**Results for point defects in crystals that contain gallium: maximum atomic spin moment and maximum gap near the Fermi level**

For 15 point defects in crystals that contain gallium, the maximum atomic spin moment and maximum gap near the Fermi level were calculated with LDA, using CP2K 2026.2, and the results are collected in the table. Lattice and atomic positions were taken from an earlier relaxation carried out with PBE.

| crystal | crystal structure | defect | max. spin moment of an atom (μB) | max. gap near the Fermi level (eV) |
|---|---|---|---|---|
| Al2Ga3InN6 | Cm | N interstitial, cell of 25 atoms | 0.62 | 0.44 |
| CsGaS2 | C2/c | Cs interstitial, cell of 33 atoms | 0.42 | 1.77 |
| Al5GaN6 | Cm | 5.56% C | 0.53 | 2.97 |
| ScGaO3 | R3c | Cd-doped, cell of 40 atoms | 0.11 | 2.98 |
| Al3Ga2InN6 | Cm | Ga vacancy (site 1 of 2), cell of 35 atoms | 0.67 | 1.41 |
| AlGaO3 | R-3 | 25% Zn | 0.14 | 2.94 |
| Al2GaInN4 | P-42m | In vacancy, cell of 31 atoms | 0.68 | 1.10 |
| GaAlN2 | P3m1 | Al vacancy, cell of 35 atoms | 0.70 | 2.01 |
| AlGaInP3 | Cm | Al-on-P antisite (next to 2 Al, 1 Ga and 1 In), cell of 36 atoms | 0.00 | 0.65 |
| Y2GaInN4 | P-42m | In vacancy, cell of 31 atoms | 0.60 | 0.38 |
| AlGaIn2O6 | R3 | Zn-doped, cell of 40 atoms | 0.10 | 1.60 |
| Al3Ga2As3P2 | Cm | Al vacancy (site 2 of 3), cell of 29 atoms | 0.29 | 1.09 |
| AlGaInN3 | Cm | Pb-doped, cell of 36 atoms | 0.24 | 0.72 |
| GaN | wurtzite | N interstitial, cell of 37 atoms | 0.42 | 0.78 |
| Al2GaP3 | Cm | Al vacancy (site 4 of 4), cell of 23 atoms | 0.48 | 1.26 |

The maximum atomic spin moment spans from 0.00 μB for the Al-on-P antisite in AlGaInP3 to 0.70 μB for the Al vacancy in GaAlN2. Sorting by maximum gap near the Fermi level does not put the maximum atomic spin moment values into any recognisable order.